This table covers 10 crystals that contain bromine. Their minimum direct gaps were calculated in GPAW 26.7.0 at the HSE06@PBE level. The structures had been relaxed beforehand with PBE. Mean atomic masses come from the chemical formulas, not from the calculations.

| crystal | mean atomic mass (u) | minimum direct gap (eV) |
|---|---|---|
| Cs2InBiBrCl5 (I4mm) | 84.68 | 1.9 |
| Cs2Pb2I3Br3 (Pmm2) | 130.06 | 2.1 |
| PbBrF (P4/nmm) | 102.03 | 3.2 |
| CsTlBrCl (P4mm) | 113.16 | 3.7 |
| PbBrCl (P4/nmm) | 107.52 | 3.9 |
| KCaIBr2 (Pmma) | 73.18 | 4.2 |
| RbCaIBr2 (Pmma) | 82.45 | 4.4 |
| BaBr2 (P-62m) | 99.05 | 5.0 |
| Rb2BrCl (P4/mmm) | 71.57 | 5.3 |
| Na2BrF (P4/mmm) | 36.22 | 6.1 |

In this set, the minimum direct gap is largest for Na2BrF (6.1 eV) and smallest for Cs2InBiBrCl5 (1.9 eV). Across the table, mean atomic mass and minimum direct gap mostly move in opposite directions, a higher mean atomic mass usually meaning a smaller minimum direct gap.

CsTlBrCl runs against this trend: its mean atomic mass is higher than that of Cs2InBiBrCl5 (113.16 u against 84.68 u), yet its minimum direct gap, at 3.7 eV, is larger than the 1.9 eV of Cs2InBiBrCl5. Here too the tendency fails, for BaBr2 and KCaIBr2. BaBr2 has the higher mean atomic mass (99.05 u against 73.18 u), and still its minimum direct gap is larger (5.0 eV against 4.2 eV for KCaIBr2). Taken as a group, the 3 crystals that contain caesium have a mean minimum direct gap of 2.6 eV, while the others have one of 4.6 eV.